Below are 11 films with (110) faces. Their maximum atomic spin moment, density of states near the Fermi level, mean nearest-neighbour distance and work function come from PBEsol calculations carried out in Quantum ESPRESSO.

```json
[
  {"crystal": "HfFe2W(110)", "crystal structure": "P4/mmm", "film": "6.4 Å", "max. spin moment of an atom (μB)": 1.035, "DOS within 0.2 eV of the Fermi level (states/eV per atom)": 0.76, "mean nearest-neighbour distance (Å)": 2.503, "work function (eV)": 4.421},
  {"crystal": "MnFe2Ni2(110)", "crystal structure": "–", "film": "8 Å, Mn at the surface", "max. spin moment of an atom (μB)": 3.346, "DOS within 0.2 eV of the Fermi level (states/eV per atom)": 1.05, "mean nearest-neighbour distance (Å)": 2.359, "work function (eV)": 4.344},
  {"crystal": "Fe2Ni2Ru(110)", "crystal structure": "–", "film": "8 Å, Ru at the surface", "max. spin moment of an atom (μB)": 2.695, "DOS within 0.2 eV of the Fermi level (states/eV per atom)": 1.09, "mean nearest-neighbour distance (Å)": 2.365, "work function (eV)": 4.801},
  {"crystal": "MnPtAs(110)", "crystal structure": "half-Heusler", "film": "10.5 Å", "max. spin moment of an atom (μB)": 3.790, "DOS within 0.2 eV of the Fermi level (states/eV per atom)": 0.40, "mean nearest-neighbour distance (Å)": 2.522, "work function (eV)": 4.663},
  {"crystal": "MnAu4(110)", "crystal structure": "I4/m", "film": "13.7 Å", "max. spin moment of an atom (μB)": 3.969, "DOS within 0.2 eV of the Fermi level (states/eV per atom)": 0.38, "mean nearest-neighbour distance (Å)": 2.765, "work function (eV)": 4.981},
  {"crystal": "MnNi(110)", "crystal structure": "CsCl type", "film": "8.1 Å", "max. spin moment of an atom (μB)": 3.517, "DOS within 0.2 eV of the Fermi level (states/eV per atom)": 0.63, "mean nearest-neighbour distance (Å)": 2.430, "work function (eV)": 4.706},
  {"crystal": "Co(110)", "crystal structure": "fcc", "film": "7.4 Å", "max. spin moment of an atom (μB)": 1.879, "DOS within 0.2 eV of the Fermi level (states/eV per atom)": 1.07, "mean nearest-neighbour distance (Å)": 2.346, "work function (eV)": 4.470},
  {"crystal": "CoNi(110)", "crystal structure": "P4/mmm", "film": "3.5 Å", "max. spin moment of an atom (μB)": 1.878, "DOS within 0.2 eV of the Fermi level (states/eV per atom)": 1.58, "mean nearest-neighbour distance (Å)": 2.346, "work function (eV)": 4.922},
  {"crystal": "MnCo(110)", "crystal structure": "CsCl type", "film": "7.9 Å", "max. spin moment of an atom (μB)": 3.055, "DOS within 0.2 eV of the Fermi level (states/eV per atom)": 1.21, "mean nearest-neighbour distance (Å)": 2.366, "work function (eV)": 4.828},
  {"crystal": "Fe2CoMo(110)", "crystal structure": "–", "film": "8 Å, Mo at the surface", "max. spin moment of an atom (μB)": 2.486, "DOS within 0.2 eV of the Fermi level (states/eV per atom)": 1.21, "mean nearest-neighbour distance (Å)": 2.429, "work function (eV)": 4.874},
  {"crystal": "FeW3(110)", "crystal structure": "Fm-3m", "film": "6.5 Å", "max. spin moment of an atom (μB)": 2.092, "DOS within 0.2 eV of the Fermi level (states/eV per atom)": 0.98, "mean nearest-neighbour distance (Å)": 2.605, "work function (eV)": 4.920}
]
```

A higher density of states near the Fermi level tends to go with a smaller mean nearest-neighbour distance in this table. For Fe2CoMo(110) and MnFe2Ni2(110), the density of states near the Fermi level is 1.21 states/eV per atom and 1.05 states/eV per atom, and the mean nearest-neighbour distance is 2.429 Å and 2.359 Å. Here the crystal with the higher density of states near the Fermi level has the larger mean nearest-neighbour distance, against the tendency. The highest density of states near the Fermi level belongs to CoNi(110), at 1.58 states/eV per atom. The lowest belongs to MnAu4(110), at 0.38 states/eV per atom. A mean density of states near the Fermi level of 1.27 states/eV per atom holds for the 4 crystals that contain cobalt, against 0.76 states/eV per atom for the rest.